Below are 9 crystals that contain lanthanum. Their density, formation energy and mean nearest-neighbour distance come from SevenNet-l3i5 calculations run in SevenNet. The mean atomic mass needs no calculation of the crystal. It is fixed by the chemical formula.

```json
[
  {"crystal": "La2In8Rh (P4/mmm)", "density (g/cm³)": 7.638, "formation energy (eV/atom)": -0.500, "mean nearest-neighbour distance (Å)": 3.091, "mean atomic mass (u)": 118.12},
  {"crystal": "La3Pd2 (R-3)", "density (g/cm³)": 7.382, "formation energy (eV/atom)": -0.674, "mean nearest-neighbour distance (Å)": 3.008, "mean atomic mass (u)": 125.91},
  {"crystal": "LaTa2AgO7 (I-4m2)", "density (g/cm³)": 7.187, "formation energy (eV/atom)": -2.651, "mean nearest-neighbour distance (Å)": 2.055, "mean atomic mass (u)": 65.52},
  {"crystal": "LaNb2AgO7 (I-4m2)", "density (g/cm³)": 5.388, "formation energy (eV/atom)": -2.457, "mean nearest-neighbour distance (Å)": 2.063, "mean atomic mass (u)": 49.51},
  {"crystal": "LaTiO3 (Pnma)", "density (g/cm³)": 6.217, "formation energy (eV/atom)": -3.235, "mean nearest-neighbour distance (Å)": 2.113, "mean atomic mass (u)": 46.95},
  {"crystal": "La2YH6F3 (R-3m)", "density (g/cm³)": 3.767, "formation energy (eV/atom)": -1.695, "mean nearest-neighbour distance (Å)": 2.253, "mean atomic mass (u)": 35.81},
  {"crystal": "LaTa2CuO7 (I-4m2)", "density (g/cm³)": 7.485, "formation energy (eV/atom)": -2.645, "mean nearest-neighbour distance (Å)": 2.036, "mean atomic mass (u)": 61.49},
  {"crystal": "RbLaSn2O6 (P4/mmm)", "density (g/cm³)": 6.602, "formation energy (eV/atom)": -2.094, "mean nearest-neighbour distance (Å)": 2.219, "mean atomic mass (u)": 55.78},
  {"crystal": "LaPd5 (P6/mmm)", "density (g/cm³)": 9.809, "formation energy (eV/atom)": -0.575, "mean nearest-neighbour distance (Å)": 2.781, "mean atomic mass (u)": 111.83}
]
```

No crystal here has a density above that of LaPd5, which is 9.809 g/cm³, and none has one below that of La2YH6F3, which is 3.767 g/cm³. As a tendency, the crystals with the higher densities are also those with the higher mean atomic masses, with some exceptions. One case against the tendency: LaPd5 has a density of 9.809 g/cm³ and La3Pd2 one of 7.382 g/cm³, but the mean atomic mass of LaPd5 (111.83 u) is lower than that of La3Pd2 (125.91 u). The density of La3Pd2 is lower than that of LaPd5 even though its atoms are heavier. The reason is that they take up more room, 28.322 Å³ per atom against 18.932 Å³. Density is mean atomic mass divided by volume per atom, so the extra volume more than offsets the extra mass. The density is almost equal for La3Pd2 (7.382 g/cm³) and LaTa2CuO7 (7.485 g/cm³), but the mean atomic mass is 125.91 u for the first and 61.49 u for the second.